# Calculated minimum direct gaps of crystals that contain mercury

Calculations with revPBE, carried out in FLEUR MaX-R8.1, provided the minimum direct gaps of the 8 crystals that contain mercury given in the table. Prior to these calculations, all structures had been relaxed with PBEsol. Mean atomic masses were obtained from the chemical formulas rather than from the calculations.

```
crystal           mean atomic mass (u)  minimum direct gap (eV)
HgH2 (rutile)                    67.54                     2.91
MgHgS2 (P-4m2)                   72.25                     1.29
Cd3HgS4 (Cm)                     83.26                     0.85
Mg2HgTe2S (P3m1)                 89.41                     0.81
HgPb2Te2S (P3m1)                150.38                     0.69
Hg2SnPb2S5 (R3m)                109.46                     0.61
Cd3HgTe4 (Cm)                   131.03                     0.43
HgZnTe2 (P-4m2)                 130.29                     0.23
```

With 2.91 eV, HgH2 has the largest minimum direct gap of all crystals in the table, whereas the minimum direct gap of HgZnTe2 is smallest, at 0.23 eV. In general, a higher mean atomic mass is accompanied by a smaller minimum direct gap. Counter to this tendency, the minimum direct gap of HgPb2Te2S (0.69 eV) is larger than that of HgZnTe2 (0.23 eV), even though the mean atomic mass of HgPb2Te2S is higher (150.38 u vs 130.29 u). The mean minimum direct gap amounts to 0.54 eV for the 4 crystals that contain tellurium and to 1.42 eV for all other crystals in the table.